Volume per atom, density and band gap calculated for crystals of the NiAs type that contain sulfur

The values in the table were obtained from PBE calculations in the unnamed code and cover the volume per atom, density and band gap of 6 crystals of the NiAs type that contain sulfur. No calculation was needed for the mean atomic mass, which followed from the formula.

\begin{tabular}{lrrrr}
\hline
crystal & mean atomic mass (u) & volume per atom (Å³) & density (g/cm³) & band gap (eV) \\
\hline
BeS & 21 & 12.39 & 2.752 & 1.46 \\
WS & 108 & 14.53 & 12.336 & 0.00 \\
MoS & 64 & 15.79 & 6.731 & 0.00 \\
ZnS & 49 & 16.82 & 4.810 & 0.40 \\
PtS & 114 & 16.88 & 11.170 & 0.00 \\
MgS & 28 & 17.97 & 2.604 & 3.39 \\
\hline
\end{tabular}

Across the table, the band gap was generally smaller for crystals whose density was higher. As is usual for PBE, the calculated volumes tended to be a little too large and the densities a little too low.